The Drude plasma energy, product of resistivity and mean free path and lattice parameter c reported here for 10 crystals with the hcp structure are calculated values. I obtained them with AM05, as implemented in VASP 6.6.1, and list them in the table.

```
crystal  Drude plasma energy (eV)  resistivity × mean free path (×10⁻¹⁶ Ω m²)   c (Å)
Sr                           2.44                                        29.5  7.0105
Be                           5.82                                        18.3  3.5587
Hf                           4.25                                        13.6  4.9927
Zr                           4.11                                        12.6  5.1278
Ti                           3.91                                        11.4  4.5946
Y                            4.10                                        10.2  5.6094
Mg                           7.64                                         9.4  5.1455
Os                           8.60                                         5.5  4.3007
Tc                           8.34                                         4.8  4.3477
Ru                           8.93                                         4.6  4.2343
```

At 7.0105 Å, the lattice parameter c of Sr is the largest in the table. The smallest lattice parameter c, 3.5587 Å, belongs to Be. On the whole, the Drude plasma energy falls as the lattice parameter c rises: where the lattice parameter c is larger, the Drude plasma energy is mostly lower. The trend breaks down for Mg relative to Ti. Its lattice parameter c is larger, at 5.1455 Å against 4.5946 Å, but its Drude plasma energy is higher, at 7.64 eV against 3.91 eV. Although the lattice parameter c is almost equal for Zr (5.1278 Å) and Mg (5.1455 Å), the Drude plasma energy is 4.11 eV for the former and 7.64 eV for the latter.